Each of the 13 point defects in crystals that contain tungsten in the table was calculated with r2SCAN in VASP, and the columns give the change in volume per atom, distance to the site's neighbours and maximum gap near the Fermi level that came out.

| crystal | crystal structure | defect | change in volume (%) | mean distance to neighbours (Å) | max. gap near the Fermi level (eV) |
|---|---|---|---|---|---|
| W3MoO12 | Pmm2 | Ta-doped, cell of 32 atoms | 0.940 | 1.934 | 1.0 |
| WO3 | P4/nmm | 12.5% Nb | 1.178 | 1.984 | 1.2 |
| WSnO4 | P2_13 | Al-doped, cell of 24 atoms | −1.109 | 1.811 | 1.9 |
| WSnO5 | C2 | In-doped, cell of 28 atoms | 1.349 | 2.147 | 1.9 |
| Sr2NiWO6 | I4/m | Zn-doped, cell of 40 atoms | 0.603 | 2.072 | 2.3 |
| MgZnW2O8 | P2 | Cl-doped, cell of 24 atoms | 5.876 | 2.344 | 2.5 |
| CaWO4 | I4_1/a | S-doped, cell of 24 atoms | 5.816 | 2.199 | 3.2 |
| Ca3WO6 | P2_1/c | 4.17% Cl | 3.093 | 2.534 | 3.2 |
| ZnWO4 | P2/c | Hf-doped, cell of 24 atoms | 0.670 | 2.082 | 3.4 |
| MgWO4 | P2/c | In-doped, cell of 24 atoms | 3.078 | 2.163 | 3.6 |
| K2WO4 | C2/m | Nb-doped, cell of 28 atoms | 0.854 | 1.861 | 4.2 |
| SrWO4 | I4_1/a | Ta-doped, cell of 24 atoms | −0.040 | 1.869 | 4.5 |
| BaWO4 | I4_1/a | Nb-doped, cell of 24 atoms | 0.257 | 1.859 | 4.7 |

Among these crystals, Al-doped WSnO4 has the smallest distance to the site's neighbours, 1.811 Å, while Ca3WO6 with 4.17% Cl has the largest distance to the site's neighbours, 2.534 Å. Crystals with a larger change in volume per atom tend to have a larger distance to the site's neighbours as well, though this is not a strict rule. An example that breaks the trend is Ta-doped W3MoO12, which has a larger change in volume per atom than Zn-doped Sr2NiWO6 (0.940 % and 0.603 %) but a distance to the site's neighbours that is smaller (1.934 Å and 2.072 Å).